# Minimum direct gap and mean nearest-neighbour distance of crystals that contain cadmium

The table lists minimum direct gap and mean nearest-neighbour distance for 8 crystals that contain cadmium, calculated with PBEsol in VASP.

```
crystal      structure  minimum direct gap (eV)  mean nearest-neighbour distance (Å)
Cd2B2O5            P-1                    2.552                                 1.56
MgCd2Se2S         P3m1                    0.801                                 2.72
ZnCdS2O8          Amm2                    3.675                                 1.59
CdSiH2O4            Pm                    2.569                                 1.39
Mg3Cd5SeS7        P3m1                    1.109                                 2.49
ZnCd2Te3        Cmc2_1                    0.784                                 2.69
Mg2ZnCd4Se7        R3m                    0.847                                 2.57
CdSb2           Pna2_1                    0.608                                 2.80
```

The largest value of minimum direct gap is found for ZnCdS2O8, the smallest for CdSb2. The two values are 3.675 eV and 0.608 eV. In general, where the mean nearest-neighbour distance is larger, the minimum direct gap is smaller. Compare MgCd2Se2S (mean nearest-neighbour distance 2.72 Å, minimum direct gap 0.801 eV) with ZnCd2Te3 (mean nearest-neighbour distance 2.69 Å, minimum direct gap 0.784 eV). Here the crystal with the larger mean nearest-neighbour distance has the larger minimum direct gap. Mean minimum direct gap: 2.932 eV for the 3 crystals that contain oxygen, 0.830 eV for the remaining crystals.